For 8 iron-doped crystals, the table gives the gap between filled and empty levels and maximum atomic spin moment as calculated with PBE in SIESTA 5.4.2. The structures entering these calculations are those obtained earlier by relaxation with PBEsol.

```
crystal    crystal structure                             defect  gap between filled and empty levels (eV)  max. spin moment of an atom (μB)
MgSe             zinc blende         Fe-doped, cell of 54 atoms                                      0.00                               3.5
AlGa2P3                 P3m1         Fe-doped, cell of 24 atoms                                      0.00                               2.7
MoS2                       –  Fe-doped, sheet, cell of 36 atoms                                      0.00                               1.2
Mg2SiGeN4               P2_1         Fe-doped, cell of 32 atoms                                      0.16                               3.0
Sn2SeS3                 Imm2         Fe-doped, cell of 24 atoms                                      0.00                               1.8
AlGaIn2N4               P2_1         Fe-doped, cell of 32 atoms                                      0.57                               3.8
GaN              zinc blende         Fe-doped, cell of 32 atoms                                      1.06                               3.8
MnF2                P4_2/mnm         Fe-doped, cell of 24 atoms                                      0.30                               4.6
```

With 4.6 μB, Fe-doped MnF2 has the largest maximum atomic spin moment of all, while the maximum atomic spin moment of Fe-doped MoS2, 1.2 μB, is the smallest in the table. Crystals with a larger gap between filled and empty levels tend to have a larger maximum atomic spin moment as well, though not without exception. Fe-doped GaN and Fe-doped MnF2 depart from this pattern. The gap between filled and empty levels is larger for Fe-doped GaN (1.06 eV) than for Fe-doped MnF2 (0.30 eV), yet the maximum atomic spin moment of Fe-doped GaN, at 3.8 μB, is smaller than the 4.6 μB found for Fe-doped MnF2.